### Mean nearest-neighbour distance, Poisson's ratio and estimated Vickers hardness for crystals of space group Cm

UPET calculations with PET-OMat-S+D3(BJ) give the mean nearest-neighbour distance, Poisson's ratio and estimated Vickers hardness listed here for 11 crystals of space group Cm.

\begin{tabular}{lrrr}
\hline
crystal & mean nearest-neighbour distance (Å) & Poisson's ratio & estimated Vickers hardness (GPa) \\
\hline
AlGa4AsP4 & 2.37 & 0.2501 & 7.2 \\
GaAlSb2 & 2.66 & 0.2550 & 4.4 \\
Al5Ga3Sb3As5 & 2.50 & 0.2663 & 5.2 \\
Ga3BSbAs3 & 2.31 & 0.2733 & 5.7 \\
Al5As4P & 2.42 & 0.2734 & 6.1 \\
Al4GaInSb2As4 & 2.50 & 0.2762 & 4.9 \\
Al3SbAsP & 2.44 & 0.2771 & 5.5 \\
Al2AsP & 2.38 & 0.2776 & 6.4 \\
AlIn4AsP4 & 2.48 & 0.2898 & 4.9 \\
GaIn4Sb3As2 & 2.64 & 0.2953 & 3.4 \\
Al3B2SbAs4 & 2.27 & 0.3071 & 5.3 \\
\hline
\end{tabular}

Crystals with a larger mean nearest-neighbour distance mostly have a lower estimated Vickers hardness. An exception: Al5As4P has a larger mean nearest-neighbour distance than Al3B2SbAs4 (2.42 Å against 2.27 Å), while its estimated Vickers hardness is higher (6.1 GPa against 5.3 GPa). Whether each of these crystals can be made is beyond what these calculations show. Some are known only on paper.